The calculations used PBE as implemented in VASP. They were carried out for 10 crystals of three elements. The table gives the resulting net spin moment per atom, formation energy and volume per atom. The column of mean atomic mass was not calculated. It is derived from each formula.

| crystal | structure | net moment per atom (μB) | formation energy (eV/atom) | mean atomic mass (u) | volume per atom (Å³) |
|---|---|---|---|---|---|
| Sr2Co6As5 | I4/mmm | 0.0 | -0.494 | 69.50 | 17.05 |
| LaFe4B4 | P4_2/n | 0.0 | -0.421 | 45.06 | 10.68 |
| AlNi6Cu | P4/mmm | 0.3 | -0.190 | 55.34 | 11.25 |
| MnMoGe2 | P2_1 | 0.6 | -0.101 | 74.04 | 14.89 |
| Mn3Mo3C | Fd-3m | 0.2 | -0.090 | 66.38 | 12.20 |
| Mn5Ga2C3 | R3m | 0.0 | -0.078 | 45.02 | 10.67 |
| VMnSi3 | Cmcm | 0.4 | -0.028 | 38.03 | 13.72 |
| Fe8Co5Ni3 | P2/m | 2.0 | -0.007 | 57.34 | 11.48 |
| Fe2Rh2N | P4/mmm | 1.3 | 0.048 | 66.30 | 11.99 |
| TlFe3Sn | Pnma | 1.4 | 0.273 | 98.12 | 16.59 |

Crystals with a higher formation energy mostly have a larger net spin moment per atom as well. Compare Mn5Ga2C3 with AlNi6Cu. Mn5Ga2C3 has the higher formation energy of the two, -0.078 eV/atom against -0.190 eV/atom. Its net spin moment per atom is still smaller, 0.0 μB against 0.3 μB. This pair is an exception. The formation energy ranges from -0.494 eV/atom for Sr2Co6As5 to 0.273 eV/atom for TlFe3Sn.

With PBE, volumes are usually slightly overestimated. This makes densities slightly too low.